This entry collects 18 crystals of space group P-6m2. For each one, the shear modulus, elastic constant C13 and mean nearest-neighbour distance were calculated with PET-OMat-S, and the runs were done in UPET.

| crystal | shear modulus (GPa) | C13 (GPa) | mean nearest-neighbour distance (Å) |
|---|---|---|---|
| NiIrRu2 | 128.5 | 172.9 | 2.599 |
| Fe7Ru | 121.0 | 14.4 | 2.444 |
| DyFePt4 | 53.6 | 117.9 | 2.722 |
| CaLiGa | 14.5 | 15.9 | 2.935 |
| FeNi9 | 78.3 | 97.8 | 2.484 |
| ZnPd4Pb | 21.3 | 74.4 | 2.660 |
| CaYMg4 | 18.6 | 21.4 | 3.192 |
| Fe7Si4 | 62.7 | 107.7 | 2.320 |
| NiRu2Mo | 103.9 | 164.4 | 2.616 |
| Nb5MoN6 | 169.2 | 193.1 | 2.208 |
| HfTaC2 | 76.2 | 102.2 | 2.176 |
| Co3Cu5Ru2 | 77.5 | 95.5 | 2.537 |
| RhRu3 | 153.9 | 156.8 | 2.648 |
| Ta2Nb3P5 | 119.3 | 131.4 | 2.548 |
| V2CuAuTe4 | 7.4 | 44.4 | 2.582 |
| Sr3Te2Se | 19.4 | 18.9 | 3.287 |
| Co3Pd | 82.0 | 103.7 | 2.489 |
| MgCo6Si3Ge3 | 89.1 | 91.8 | 2.384 |

At 193.1 GPa, Nb5MoN6 tops the table in elastic constant C13, while Fe7Ru sits at the bottom with 14.4 GPa. As a rough rule in this set, the higher the shear modulus, the higher the elastic constant C13, with some pairs breaking the pattern. The trend does not hold for Fe7Ru compared with DyFePt4. Although Fe7Ru has the higher shear modulus, 121.0 GPa against 53.6 GPa, its elastic constant C13 of 14.4 GPa is lower than the 117.9 GPa of DyFePt4. If you separate out the 3 crystals that contain nickel, their mean elastic constant C13 comes to 145.0 GPa. The remaining crystals have a mean of 86.0 GPa.